# Crystals that contain aluminium: effective hole mass, band gap and effective electron mass

None of the values in this table are measured. The effective hole mass, band gap and effective electron mass of these 7 crystals that contain aluminium come from RPBE calculations carried out in Quantum ESPRESSO. The structures used here had already been relaxed with another method, PBEsol.

```
crystal    structure  hole mass (mₑ)  band gap (eV)  electron mass (mₑ)
MgAlInO4         R3m            2.62           2.83               0.325
ScAlBi2O6        R3m            1.59           2.75               0.409
Al5As4P          R3m            0.29           1.47               0.329
Al2AsP           R3m            0.29           1.44               0.327
Al2GaAs3       I-4m2            0.19           1.38               0.104
Al2SbAs       Pmn2_1            0.34           0.94               0.362
Al2GaSb3       I-4m2            0.13           0.82               0.079
```

The band gap runs from 0.82 eV for Al2GaSb3 up to 2.83 eV for MgAlInO4. A larger effective hole mass usually goes with a larger band gap in this table. This is a tendency, and it has exceptions. A counterexample is Al2SbAs, which has a larger effective hole mass than Al5As4P (0.34 mₑ against 0.29 mₑ) and still a band gap that is smaller (0.94 eV against 1.47 eV). Among the crystals that contain arsenic, of which there are 4, the band gap averages 1.31 eV. The rest of the table averages 2.13 eV.